Using PBEsol within GPAW, we calculated the formation energies of 8 crystals of space group Pmmm. The results are collected in the table. Values of the mean atomic mass follow from the formula of each crystal and are not calculation results.

```
crystal     formation energy (eV/atom)  mean atomic mass (u)
YNbB4                           -0.768                 37.51
CaCuSO                          -1.218                 37.92
Ti2V2Si3Ge                      -0.444                 44.31
Y2PCl2F                         -2.068                 49.78
TiNbGe2                         -0.427                 71.51
FeNiPdRh                        -0.023                 80.97
Ta2Ni5Pd5                       -0.281                 98.96
NiCuIrMo                         0.097                102.60
```

- The highest formation energy in the table, 0.097 eV/atom, belongs to NiCuIrMo, and the lowest, -2.068 eV/atom, to Y2PCl2F.
- In general, the formation energy is higher where the mean atomic mass is higher, although the relation is not strict.
- A counterexample is given by Y2PCl2F and YNbB4. With a mean atomic mass of 49.78 u, Y2PCl2F exceeds YNbB4 (37.51 u) in this respect, but its formation energy, -2.068 eV/atom, is lower than the -0.768 eV/atom found for YNbB4.
- For the 3 entries that contain nickel, the mean formation energy amounts to -0.069 eV/atom, as against -0.985 eV/atom for the rest.

Whether all of these crystals can actually be made is not determined by calculations of this type, and some exist only in theory.